# Data set on crystals that contain sulfur: effective hole mass, mean nearest-neighbour distance and band gap

Listed below are 8 crystals that contain sulfur and their effective hole mass, mean nearest-neighbour distance and band gap, each computed in the unnamed code with PBE+D3(BJ). Whether each of these crystals can be synthesised is not established by such calculations. Some are known only as hypothetical structures.

```
crystal               hole mass (mₑ)  mean nearest-neighbour distance (Å)  band gap (eV)
Sn4Se3S5 (Pm)                  0.589                               2.6201           0.75
Hf2Se3S (P-3m1)                0.292                               2.6175           0.34
Y2SeS2 (P-3m1)                 1.360                               2.6042           1.49
Hf2Sn2Se3S5 (Cm)               0.599                               2.5947           0.77
Zr4Se3S5 (Pm)                  0.382                               2.5814           0.39
Al5GaIn6Se6S6 (P31m)           0.349                               2.4893           1.13
TiSi4Sn3S16 (I-4m2)            1.071                               2.2612           0.51
SiGeS4 (Pbcm)                  1.591                               2.1943           1.93
```

A broad positive relation between effective hole mass and band gap is observed: a larger effective hole mass mostly goes with a larger band gap. A counterexample is TiSi4Sn3S16, whose effective hole mass (1.071 mₑ) is larger than that of Al5GaIn6Se6S6 (0.349 mₑ) but whose band gap (0.51 eV) is smaller than the value for Al5GaIn6Se6S6 (1.13 eV).